Table of surface energy, ionisation energy, minimum direct gap and electron affinity for films with (100) faces

This table collects calculated surface energy, ionisation energy, minimum direct gap and electron affinity for 8 films with (100) faces, obtained with r2SCAN+D3(BJ)-ATM in the unnamed plane-wave code.

\begin{tabular}{lrrrrrr}
\hline
crystal & crystal structure & film & surface energy (J/m²) & ionisation energy (eV) & minimum direct gap (eV) & electron affinity (eV) \\
\hline
SiGeO4(100) & Cmmm & 6.1 Å & 1.249 & 8.59 & 4.2 & 4.4 \\
Al2O3(100) & C2/m & 17.4 Å & 0.958 & 7.13 & 5.5 & 1.9 \\
HfO2(100) & P4\_2/nmc & 3.6 Å & 1.233 & 6.43 & 4.5 & 2.0 \\
MgH2(100) & rutile & 15.6 Å & 0.753 & 6.38 & 4.2 & 2.5 \\
ZrSO(100) & P4/nmm & 10.7 Å & 1.165 & 6.16 & 1.9 & 4.3 \\
Ga2InAs3(100) & Imm2 & 4.1 Å & 0.618 & 5.39 & 2.0 & 3.5 \\
AlGa2As3(100) & Imm2 & 10.0 Å & 0.891 & 5.31 & 1.6 & 4.2 \\
Sr2ZnCu2S2O2(100) & I4/mmm & 6.0 Å & 1.054 & 3.77 & 0.7 & 3.0 \\
\hline
\end{tabular}

The ionisation energy ranges from 3.77 eV for Sr2ZnCu2S2O2(100) to 8.59 eV for SiGeO4(100). The minimum direct gap generally follows the ionisation energy: a higher ionisation energy mostly comes with a larger minimum direct gap. SiGeO4(100) has a higher ionisation energy than HfO2(100) (8.59 eV against 6.43 eV), yet its minimum direct gap is smaller: 4.2 eV against 4.5 eV.